The density of states near the Fermi level, mean nearest-neighbour distance and density of crystals that contain titanium

For 10 crystals that contain titanium, the table gives the density of states near the Fermi level, mean nearest-neighbour distance and density as optB88-vdW calculations in VASP yield them. The mean atomic mass does not come from the calculations but follows directly from the formula.

```
crystal       structure  DOS within 0.2 eV of the Fermi level (states/eV per atom)  mean nearest-neighbour distance (Å)  mean atomic mass (u)  density (g/cm³)
Ti3CoPd2Ge3        Amm2                                                      0.783                                 2.50                    70            7.676
TiGaNi            P-62m                                                      0.674                                 2.50                    59            7.034
TiVSi4             F222                                                      0.345                                 2.51                    35            4.293
TiReSi            P-62m                                                      0.246                                 2.52                    87            9.986
TiAlNi2         Heusler                                                      0.880                                 2.55                    48            6.271
TiPtGe2          Pmc2_1                                                      0.599                                 2.58                    97            9.347
TiCu3        Cu3Au type                                                      1.457                                 2.67                    60            7.348
TiTaW2             P4mm                                                      1.163                                 2.76                   149           14.905
TiTaW2             Pmmm                                                      1.266                                 2.76                   149           14.991
Ti3In            P4/mmm                                                      1.760                                 2.82                    65            5.942
```

The mean nearest-neighbour distance and the density of states near the Fermi level mostly rise together in this table. TiReSi and Ti3CoPd2Ge3 run against this trend: TiReSi has the larger mean nearest-neighbour distance (2.52 Å against 2.50 Å), yet its density of states near the Fermi level is lower, 0.246 states/eV per atom against 0.783 states/eV per atom.